A table of defect formation energy and maximum shift of a host atom for point defects in crystals that contain germanium

Here we present defect formation energy and maximum shift of a host atom for 14 point defects in crystals that contain germanium, all calculated with r2SCAN+rVV10 in VASP 6.6.1.

```
crystal     crystal structure                                                defect  defect formation energy (eV)  max. shift of a host atom (Å)
GeSnO2                 P4/nmm                   Sn-on-Ge antisite, cell of 32 atoms                        -0.561                            0.1
Si2GeSn                 P-4m2                   Si-on-Sn antisite, cell of 32 atoms                        -0.310                            0.2
Ge2Sb2Te5               P-3m1                   Sb-on-Ge antisite, cell of 36 atoms                         0.416                            0.1
GeBiSb3Te7               P3m1            Sb vacancy (site 2 of 3), cell of 35 atoms                         1.486                            0.2
GeSb2Te4                  R3m           Te vacancy (next to 3 Sb), cell of 27 atoms                         1.625                            0.2
Ge7SnSe7S                  Pm                     Ge interstitial, cell of 33 atoms                         1.829                            1.3
GeBi2Te4                  R3m  Te vacancy (next to 3 Bi and 3 Ge), cell of 27 atoms                         1.905                            0.2
Ge2Bi2Te5               P-3m1                     Ge interstitial, cell of 37 atoms                         2.107                            0.3
GeBiSbTe4                 R3m                          Bi vacancy, cell of 27 atoms                         2.114                            0.3
GeSnTeS                   R3m                          Te vacancy, cell of 27 atoms                         2.121                            0.7
Ge2TeSe                   R3m                          Te vacancy, cell of 27 atoms                         2.672                            0.3
ScGe2SbTe5               P3m1                   Sb-on-Sc antisite, cell of 36 atoms                         3.121                            0.3
ScGeSbSe4                 R3m           Se vacancy (next to 3 Sc), cell of 27 atoms                         4.145                            0.3
SiGe3                     R3m                     Ge interstitial, cell of 29 atoms                         4.271                            0.3
```

Crystals with a larger maximum shift of a host atom tend to have a higher defect formation energy as well. For the Ge interstitial in Ge7SnSe7S and the Te vacancy in Ge2TeSe the pattern is reversed: the Ge interstitial in Ge7SnSe7S leads in maximum shift of a host atom (1.3 Å against 0.3 Å), yet its defect formation energy is lower (1.829 eV against 2.672 eV). Another counterexample comes from the Te vacancy in GeSnTeS and the Ge interstitial in SiGe3. Although the Te vacancy in GeSnTeS shows the larger maximum shift of a host atom of the two, at 0.7 Å against 0.3 Å, its defect formation energy is lower, with 2.121 eV for the Te vacancy in GeSnTeS and 4.271 eV for the Ge interstitial in SiGe3. At the two ends of the defect formation energy range sit the Ge interstitial in SiGe3, with 4.271 eV, and the Sn-on-Ge antisite in GeSnO2, with -0.561 eV. For the 4 crystals that contain tin, the defect formation energy averages 0.770 eV. The other crystals average 2.386 eV. The defects carry no charge, and their energies are taken relative to the pure elements as the source and sink of atoms.